Using SIESTA 5.4.2 with LDA, I obtained effective hole mass and effective electron mass for 6 sheets that contain molybdenum. These are listed in the table. The crystal structures were relaxed beforehand with PBE+D3(BJ).

```
crystal            form  hole mass (mₑ)  electron mass (mₑ)
MoSeS          3 layers           0.900                0.54
WMoSeS3    single layer           0.528                0.46
WMoSe3S    single layer           0.567                0.49
W3MoS8         2 layers           0.865                0.65
WMoSe4     single layer           0.584                0.51
WMo2Se3S3  single layer           0.597                0.55
```

Crystals with a larger effective hole mass mostly have a larger effective electron mass as well. This does not hold for MoSeS and W3MoS8. Although MoSeS has the larger effective hole mass (0.900 mₑ against 0.865 mₑ), its effective electron mass of 0.54 mₑ is smaller than that of W3MoS8, 0.65 mₑ. The largest value of effective hole mass in this set, 0.900 mₑ, is that of MoSeS. The smallest, 0.528 mₑ, is that of WMoSeS3.